**Crystals of space group P-3m1: band gaps from calculation**

This table reports the band gaps of 8 crystals of space group P-3m1, calculated with LDA using GPAW. All crystal structures were relaxed beforehand with PBE+D3(BJ). The column of mean atomic masses is derived from the formulas rather than computed.

\begin{tabular}{lrr}
\hline
crystal & band gap (eV) & mean atomic mass (u) \\
\hline
Hf3SnSe8 & 0.0 & 107 \\
Sc2SeS2 & 1.0 & 47 \\
VReS4 & 0.0 & 61 \\
V3Se2S4 & 0.0 & 49 \\
ZrTiO4 & 2.2 & 34 \\
Pt3Sn2Se10 & 0.0 & 107 \\
Zr3HfS8 & 0.6 & 59 \\
Hf5Se2S8 & 0.3 & 87 \\
\hline
\end{tabular}

There is a general tendency for the band gap to be smaller where the mean atomic mass is higher. This does not hold for Hf5Se2S8 compared with V3Se2S4. With a higher mean atomic mass, 87 u versus 49 u, Hf5Se2S8 nonetheless has a larger band gap, 0.3 eV versus 0.0 eV.